For 9 point defects in crystals that contain oxygen we now have gap between filled and empty levels and maximum atomic spin moment, calculated at the PBEsol level in SIESTA 5.4.2. They are all in the table. Structures come from an earlier relaxation with r2SCAN.

| crystal | crystal structure | defect | gap between filled and empty levels (eV) | max. spin moment of an atom (μB) |
|---|---|---|---|---|
| LaScSi2O7 | C2 | 14.3% N | 0.639 | 0.69 |
| TiGeO4 | Cmmm | 12.5% N | 0.496 | 0.74 |
| MnHO2 | P2_1/c | O vacancy (4-fold site), cell of 31 atoms | 0.487 | 4.17 |
| BPO4 | I-4 | Hg-doped, cell of 48 atoms | 0.299 | 0.18 |
| NbInO4 | P2/c | In vacancy, cell of 23 atoms | 0.206 | 1.08 |
| Na14Mn2O9 | P-3 | O vacancy (site 2 of 3), cell of 24 atoms | 0.102 | 4.26 |
| LiTaO3 | R3c | Rh-doped, cell of 40 atoms | 0.000 | 0.94 |
| Na2SO4 | Fddd | Na vacancy, cell of 41 atoms | 0.000 | 0.09 |
| AlAgO2 | R-3m | Hg-doped, cell of 28 atoms | 0.000 | 0.13 |

TiGeO4 with 12.5% N and the O vacancy in MnHO2 sit side by side in gap between filled and empty levels, at 0.496 eV and 0.487 eV, but come apart in maximum atomic spin moment, at 0.74 μB and 4.17 μB. We see no clear connection between gap between filled and empty levels and maximum atomic spin moment for these crystals.